For 12 crystals of three elements we calculated the c-axis lattice thermal conductivity at 300 K and Poisson's ratio with PBEsol, using the unnamed plane-wave code, and the results are collected in the table below.

| crystal | structure | c-axis lattice thermal conductivity at 300 K (W/(m K)) | Poisson's ratio |
|---|---|---|---|
| NaTaO3 | R3c | 3.63 | 0.29 |
| InCuSe2 | I-42d | 7.95 | 0.34 |
| Hg6SeS5 | P3m1 | 0.80 | 0.38 |
| Ga6SbP5 | P3m1 | 9.42 | 0.26 |
| Ga3In5Sb8 | I-4m2 | 9.45 | 0.29 |
| Cu3SbTe4 | I-42m | 4.68 | 0.35 |
| Ga2SbAs | P3m1 | 11.21 | 0.25 |
| Zn3TeS2 | P3m1 | 8.68 | 0.30 |
| Ga4In3Sb7 | R3m | 7.38 | 0.28 |
| In5Sb4As | R3m | 8.50 | 0.30 |
| ZnCdSe2 | P3m1 | 3.43 | 0.34 |
| Zn5Te2Se3 | R3m | 8.21 | 0.30 |

At one end of the range sits Ga2SbAs, whose c-axis lattice thermal conductivity at 300 K is 11.21 W/(m K), and at the other end sits Hg6SeS5, with 0.80 W/(m K). The Poisson's ratio and the c-axis lattice thermal conductivity at 300 K broadly move in opposite directions: a higher Poisson's ratio usually comes with a lower c-axis lattice thermal conductivity at 300 K. A counterexample is Zn3TeS2, whose Poisson's ratio (0.30) is higher than that of Ga4In3Sb7 (0.28) but whose c-axis lattice thermal conductivity at 300 K (8.68 W/(m K)) is higher than the value for Ga4In3Sb7 (7.38 W/(m K)). InCuSe2 and NaTaO3 also go against the tendency: InCuSe2 has the higher Poisson's ratio (0.34 against 0.29), yet its c-axis lattice thermal conductivity at 300 K is higher than that of NaTaO3 (7.95 W/(m K) against 3.63 W/(m K)). For the 4 crystals that contain gallium, the mean c-axis lattice thermal conductivity at 300 K comes to 9.37 W/(m K), and for the rest it comes to 5.74 W/(m K).